Volume per atom and density across crystals of two elements

The table below lists volume per atom and density for 20 crystals of two elements. All values were calculated with PET-OMat-S in UPET 0.3.1.

\begin{tabular}{lrrr}
\hline
crystal & structure & volume per atom (Å³) & density (g/cm³) \\
\hline
Hg2Pt & P4/mmm & 23.298 & 14.166 \\
NbAl2 & P6\_222 & 16.962 & 4.793 \\
Rb2Te & antifluorite & 53.067 & 3.114 \\
ReO3 & P6\_322 & 11.775 & 8.257 \\
Ag2Au & C2/c & 17.825 & 12.815 \\
TaGe3 & Pm-3n & 17.160 & 9.649 \\
NbTe4 & P4/mcc & 29.965 & 6.687 \\
ZnIr & NiAs type & 17.613 & 12.143 \\
Fe4Co3 & R-3m & 11.406 & 8.323 \\
WP & wurtzite & 16.181 & 11.023 \\
In3Ag7 & C2 & 19.429 & 9.398 \\
Si5C3 & P3m1 & 12.084 & 3.031 \\
AlW & Cmcm & 15.414 & 11.356 \\
Mo2N & I4\_1/amd & 12.056 & 9.453 \\
MgSi2 & R-3m & 19.445 & 2.291 \\
ZrAs & zinc blende & 27.864 & 4.951 \\
ZnAu3 & Cu3Au type & 17.179 & 15.859 \\
Al3Au & Cu3Au type & 16.402 & 7.034 \\
Pd2Ge & P6\_3/mmc & 15.328 & 10.309 \\
SiGe5 & Imm2 & 23.224 & 4.662 \\
\hline
\end{tabular}

For density, ZnAu3 is at the top with 15.859 g/cm³. MgSi2 is at the bottom with 2.291 g/cm³. I see no clear relation between volume per atom and density in this table. For reference, density is mean atomic mass over volume per atom. Using u and Å³, the factor 1.6605 turns that ratio into g/cm³. 3 crystals in the table contain silicon. Their mean density is 3.328 g/cm³, against 9.372 g/cm³ for the others.